# Band gap and effective hole mass across crystals that contain cadmium

The table below has 14 crystals that contain cadmium in it. The columns are band gap and effective hole mass. None of it is measured. It all comes from PBE runs in VASP 6.6.1. Before these runs, the structures had already been relaxed, using PBEsol.

\begin{tabular}{lrrr}
\hline
crystal & structure & band gap (eV) & hole mass (mₑ) \\
\hline
Mg2CdPbF8 & I4/mmm & 3.846 & 2.608 \\
CdHgW2O8 & P2 & 2.340 & 1.113 \\
Mg2Zn2CdS5 & R3m & 1.840 & 0.586 \\
ZnCdC2O6 & R32 & 3.271 & 2.086 \\
CdHBrO & P6\_3mc & 1.691 & 1.087 \\
CdCO3 & R-3c & 2.901 & 1.681 \\
Cd8SeS7 & P3m1 & 0.811 & 0.401 \\
CdPb6Se7 & R-3m & 0.321 & 0.145 \\
Zn2Cd2SeS3 & P3m1 & 0.899 & 0.406 \\
BaSrCd4P4 & C2/m & 0.873 & 0.176 \\
MgTiCdSnO6 & R3 & 2.644 & 1.408 \\
Li2CdSnS4 & Pmn2\_1 & 2.056 & 0.778 \\
MgCdF4 & P4/mmm & 3.947 & 2.050 \\
MgZnCdO3 & P3m1 & 0.568 & 0.498 \\
\hline
\end{tabular}

Which crystal has the largest effective hole mass? That's Mg2CdPbF8, at 2.608 mₑ. The smallest belongs to CdPb6Se7, at 0.145 mₑ. Put the band gap next to the effective hole mass. Mostly, when one goes up, so does the other. But look at BaSrCd4P4 and MgZnCdO3. BaSrCd4P4 has the larger band gap, 0.873 eV against 0.568 eV. Yet its effective hole mass is smaller: 0.176 mₑ against 0.498 mₑ. Average the effective hole mass over the 3 crystals that contain selenium. You get 0.317 mₑ. Over the rest, 1.279 mₑ.